Table lists 7 films with (001) faces with electron affinity, minimum direct gap and ionisation energy, calculated with HSE03 in VASP 6.6.1. Crystal structures were relaxed with PBE before these calculations.

| crystal | crystal structure | film | electron affinity (eV) | minimum direct gap (eV) | ionisation energy (eV) |
|---|---|---|---|---|---|
| SiGeO4(001) | P2/c | 4.7 Å | 3.9 | 5.17 | 9.04 |
| SnF2(001) | P4_12_12 | 10.6 Å | 2.1 | 4.12 | 6.21 |
| TiO2(001) | C2/m | 12.7 Å | 4.0 | 4.07 | 7.79 |
| GeO2(001) | P4_12_12 | 11.0 Å | 5.7 | 3.44 | 9.16 |
| NaMgAs(001) | P4/nmm | 21.6 Å | 1.8 | 1.49 | 3.25 |
| Ge(001) | diamond | 13.0 Å, H-capped | 3.7 | 1.23 | 4.90 |
| ScN(001) | – | 14 Å, Sc at the surface | 3.2 | 0.77 | 3.95 |

In most rows a higher ionisation energy goes with a larger electron affinity. Exception: SiGeO4(001) has the higher ionisation energy (9.04 eV vs 7.79 eV for TiO2(001)), but its electron affinity is smaller (3.9 eV vs 4.0 eV).